# Calculated volume per atom and density: crystals that contain oxygen

The table below collects the volume per atom and density for 12 crystals that contain oxygen, computed with PBEsol+D3(BJ) in GPAW 26.7.0. Mean atomic mass is different: there is no calculation behind it, just the chemical formula.

| crystal | volume per atom (Å³) | density (g/cm³) | mean atomic mass (u) |
|---|---|---|---|
| PbO2 (rutile) | 13.81 | 9.59 | 79.7 |
| PbZrO3 (cubic perovskite) | 13.88 | 8.29 | 69.3 |
| SrO (rock salt) | 16.44 | 5.23 | 51.8 |
| BaTiO3 (P4mm) | 12.44 | 6.23 | 46.6 |
| BaTiO3 (Amm2) | 12.48 | 6.21 | 46.6 |
| ZnO (wurtzite) | 11.57 | 5.84 | 40.7 |
| CuO (P4/nmm) | 11.08 | 5.96 | 39.8 |
| CuO (WC type) | 9.09 | 7.27 | 39.8 |
| TiO (WC type) | 9.22 | 5.75 | 31.9 |
| KAlO3 (cubic perovskite) | 10.86 | 3.49 | 22.8 |
| MgO (rock salt) | 9.15 | 3.66 | 20.2 |
| SiO2 (P6_422) | 13.89 | 2.39 | 20.0 |

Of all the crystals here, PbO2 gives the highest density, 9.59 g/cm³, and SiO2 the lowest density, 2.39 g/cm³. Most of the time, the crystal with the higher mean atomic mass is also the one with the higher density. Take SrO and CuO (WC type), though. The mean atomic mass of SrO is higher, 51.8 u to 39.8 u, but its density, at 5.23 g/cm³, is lower than the 7.27 g/cm³ of CuO (WC type). Look at the volumes per atom, 16.44 Å³ for SrO and 9.09 Å³ for CuO (WC type). Density is mean atomic mass over that volume, so the extra room in SrO outweighs its heavier atoms and makes it the less dense crystal.